### Calculated formation energy and bulk modulus for crystals that contain selenium

Using SevenNet 0.13.0 with SevenNet-0, we computed the formation energy and bulk modulus of 8 crystals that contain selenium. The table gives the values.

| crystal | formation energy (eV/atom) | bulk modulus (GPa) |
|---|---|---|
| Li2SeC2SN2 (P1) | -0.37 | 11 |
| Ag2HgSiTe2SeO (Cm) | -0.43 | 26 |
| Na2Ag2TeSe (P4mm) | -0.59 | 29 |
| Ge6SeS5 (P2/m) | -0.16 | 41 |
| PbSe (rock salt) | -0.58 | 41 |
| LiCuAgSe2 (C2/m) | -0.26 | 45 |
| Mg2ZnCd3Se2S4 (P3m1) | -0.88 | 51 |
| Co4Se5S3 (R3) | -0.29 | 109 |

No clear trend linked the bulk modulus to the formation energy in this set of crystals. Of the crystals in the table, Ge6SeS5 had the highest formation energy (-0.16 eV/atom) and Mg2ZnCd3Se2S4 the lowest formation energy (-0.88 eV/atom).